### A survey of crystals that contain titanium: computed minimum direct gaps

The following table reports calculated values of the minimum direct gaps for 9 crystals that contain titanium, obtained at the G0W0@PBE level in VASP. The crystal structures used here had previously been relaxed with PBEsol. Mean atomic masses are included for reference and follow from the formulas rather than from any calculation.

| crystal | structure | minimum direct gap (eV) | mean atomic mass (u) |
|---|---|---|---|
| CaTiO3 | Amm2 | 4.53 | 27.2 |
| Ti2GeO6 | C222 | 6.30 | 29.4 |
| Zr3TiO8 | I-42m | 5.21 | 37.5 |
| Hf2TiSiO8 | I-4m2 | 6.14 | 46.7 |
| SrTi2PbO6 | P4/mmm | 3.21 | 48.7 |
| Ba2ZrTiO6 | Fm-3m | 3.80 | 51.0 |
| MgTiBi2O6 | R-3 | 3.74 | 58.6 |
| HfTiS4 | Pc | 1.54 | 59.1 |
| TiCdAsP | R3m | 1.88 | 66.5 |

In most of these crystals a higher mean atomic mass is matched by a smaller minimum direct gap, although this holds as a tendency rather than a rule. A counterexample is provided by Hf2TiSiO8, whose mean atomic mass is higher than that of CaTiO3 (46.7 u against 27.2 u) while its minimum direct gap is larger (6.14 eV against 4.53 eV).